Listed below are 10 point defects in crystals that contain indium together with their distance to the site's neighbours and change in volume per atom, as obtained from calculations with PET-MAD-S 1.6+D3(BJ) in UPET.

| crystal | crystal structure | defect | mean distance to neighbours (Å) | change in volume (%) |
|---|---|---|---|---|
| In4As3P | P-4m2 | Cd-doped, cell of 32 atoms | 2.576 | -0.32 |
| InSe | R3m | Ca-doped, cell of 28 atoms | 2.902 | 0.58 |
| AlInO3 | R3m | 14.3% Ge | 1.941 | -2.37 |
| Cs2InAgCl6 | Fm-3m | Ga-doped, cell of 40 atoms | 2.394 | -1.56 |
| Ga3InSe2S2 | P3m1 | 25% Sb | 2.671 | 3.49 |
| AlIn3P4 | P-43m | Ge-doped, cell of 32 atoms | 2.367 | 0.07 |
| In2AsP | R3m | Ge-doped, cell of 28 atoms | 2.428 | -1.30 |
| Al3In2As5 | Imm2 | 20% Ge | 2.586 | 0.64 |
| GaInTeSe | R3m | 14.3% Hg, −2.4% biaxial strain in the (0001) plane | 2.688 | -0.47 |
| In3AsP2 | Pmm2 | Sb-doped, cell of 24 atoms | 2.750 | 1.74 |

Of all crystals listed, Ca-doped InSe shows the largest distance to the site's neighbours (2.902 Å). At the other end of the range stands AlInO3 with 14.3% Ge, with 1.941 Å. In general, the change in volume per atom is larger where the distance to the site's neighbours is larger. Against this tendency, Ca-doped InSe has a larger distance to the site's neighbours than Ga3InSe2S2 with 25% Sb (2.902 Å and 2.671 Å) but a smaller change in volume per atom (0.58 % and 3.49 %). For the rest of the table the mean distance to the site's neighbours is 2.630 Å, whereas for the 3 crystals that contain aluminium it is 2.298 Å.